# Table: formation energy and density of crystals that contain niobium

Here are formation energy and density for 10 crystals that contain niobium. None of these are measured. They were calculated with SCAN in VASP.

```
crystal,structure,formation energy (eV/atom),density (g/cm³)
SrNbAsO6,P312,-2.4651,4.753
NbSiC2,P3m1,0.0709,4.908
NbP,rock salt,-0.6115,6.299
NbAl5Co4,P4/mmm,-0.6168,6.324
BaSrHfNbO6,F-43m,-3.4303,7.171
Nb3Al2Mo3,R32,-0.2417,7.927
NbAlRu,Amm2,-0.4458,7.969
TaNbCN,P4/mmm,-0.7623,11.363
TaNbN2,P-6m2,-1.3299,11.663
NbPt3,P6_3/mmc,-0.8119,18.538
```

NbPt3 has the highest density, at 18.538 g/cm³. SrNbAsO6 has the lowest, at 4.753 g/cm³. Knowing the formation energy of a crystal here does not help to guess its density.